## Comparing density of states near the Fermi level and distance to the site's neighbours across point defects in crystals that contain iridium

We use GPAW with r2SCAN to calculate the density of states near the Fermi level and distance to the site's neighbours of 7 point defects in crystals that contain iridium. The table shows the results.

```
crystal,crystal structure,defect,DOS within 0.4 eV of the Fermi level (states/eV per atom),mean distance to neighbours (Å)
PtIrSi2,P2_1/m,25% Ga,0.2,2.5436
Hf2Ir,I4/mcm,25% Ag,1.0,2.8495
LaIrSi3,I4mm,16.7% Al,0.3,2.6448
IrO2,P4_2/mnm,"F-doped, cell of 24 atoms",0.5,2.0766
Pt3IrSi4,Pm,25% Ga,0.2,2.6265
Cr3Ir,Pm-3n,25% Ru,1.3,2.5661
YIr2Si2,P4/nmm,25% Zn,0.5,2.5052
```

At 2.8495 Å, the distance to the site's neighbours of Hf2Ir with 25% Ag is the largest distance to the site's neighbours in the table. The smallest distance to the site's neighbours belongs to F-doped IrO2, with 2.0766 Å. The density of states near the Fermi level does not follow the distance to the site's neighbours in any clear way here. PtIrSi2 with 25% Ga and Cr3Ir with 25% Ru have nearly the same distance to the site's neighbours (2.5436 Å and 2.5661 Å), but their densities of states near the Fermi level differ clearly (0.2 states/eV per atom and 1.3 states/eV per atom).